**How sheets that contain selenium compare in band gap and mean nearest-neighbour distance**

For 12 sheets that contain selenium, we calculated the band gap and mean nearest-neighbour distance with PBEsol, using VASP 6.6.1, and gathered the results in the table.

| crystal | band gap (eV) | mean nearest-neighbour distance (Å) |
|---|---|---|
| Sn2SeSO8 | 3.643 | 1.674 |
| Pt3SeS5 | 1.713 | 2.387 |
| Pt4Se3S5 | 1.512 | 2.402 |
| Ga5InSe6 | 1.946 | 2.464 |
| Sr2SbPSe6 | 1.687 | 2.514 |
| GeSn3Se3S5 | 0.616 | 2.538 |
| Mo4Te4Se3S | 1.379 | 2.542 |
| ZrHfTi2Se8 | 0.000 | 2.573 |
| ZrSnSe3S | 0.000 | 2.634 |
| Sn3Te2Se2S2 | 0.473 | 2.677 |
| GeSnTe2Se2 | 0.000 | 2.684 |
| Bi2As2Te5Se | 0.597 | 2.804 |

There is a clear tendency here for a larger band gap to come with a smaller mean nearest-neighbour distance. The trend does not hold for Bi2As2Te5Se and ZrHfTi2Se8. With 0.597 eV against 0.000 eV, Bi2As2Te5Se is the one whose band gap is larger, but its mean nearest-neighbour distance is larger (2.804 Å against 2.573 Å).